The numbers in this table are calculated, not measured: densities of states near the Fermi level for 6 crystals of space group Imm2, from LDA+U runs in VASP. Structures come from an earlier relaxation with r2SCAN. Mean atomic mass is worked out from the formula, not computed in the runs.

```
crystal    mean atomic mass (u)  DOS within 0.2 eV of the Fermi level (states/eV per atom)
Cu2SnTe3                 104.77                                                      0.113
SrCaTa2O6                 58.56                                                      0.272
Cu2SnS3                   57.00                                                      0.037
Cu2SnO3                   48.97                                                      0.139
SrCaRu2O6                 42.58                                                      0.839
SrCaNb2O6                 40.95                                                      0.289
```

On the whole, crystals with a higher mean atomic mass have a lower density of states near the Fermi level, though not every pair follows this. Compare Cu2SnTe3 with Cu2SnS3: mean atomic mass is 104.77 u and 57.00 u, density of states near the Fermi level is 0.113 states/eV per atom and 0.037 states/eV per atom. So Cu2SnTe3 has the higher mean atomic mass but the higher density of states near the Fermi level. SrCaRu2O6 comes out with the highest density of states near the Fermi level, 0.839 states/eV per atom. The lowest density of states near the Fermi level belongs to Cu2SnS3, at 0.037 states/eV per atom.